Calculated ionisation energy and electron affinity of 6 films that contain niobium (LDA, GPAW 26.7.0). The crystal structures had been relaxed with PBE before these calculations.

```
crystal        crystal structure    film  ionisation energy (eV)  electron affinity (eV)
LiNbO2(11-20)           P6_3/mmc   7.3 Å                    3.37                    3.03
NbP(110)                  I4_1md  14.2 Å                    4.20                    4.19
YNbO4(001)                  P2/c  10.6 Å                    7.51                    4.27
Nb2Se3(010)               P2_1/m   5.2 Å                    5.02                    4.73
TaNbAsP(010)                Imm2   3.4 Å                    5.11                    5.02
NbGaO4(100)                 Cmmm  13.1 Å                    7.64                    6.53
```

On the whole, the ionisation energy is higher where the electron affinity is larger. Compared with YNbO4(001), Nb2Se3(010) has the larger electron affinity (4.73 eV against 4.27 eV), yet its ionisation energy of 5.02 eV is lower than the 7.51 eV of YNbO4(001). The largest electron affinity belongs to NbGaO4(100), at 6.53 eV. The smallest electron affinity belongs to LiNbO2(11-20), at 3.03 eV.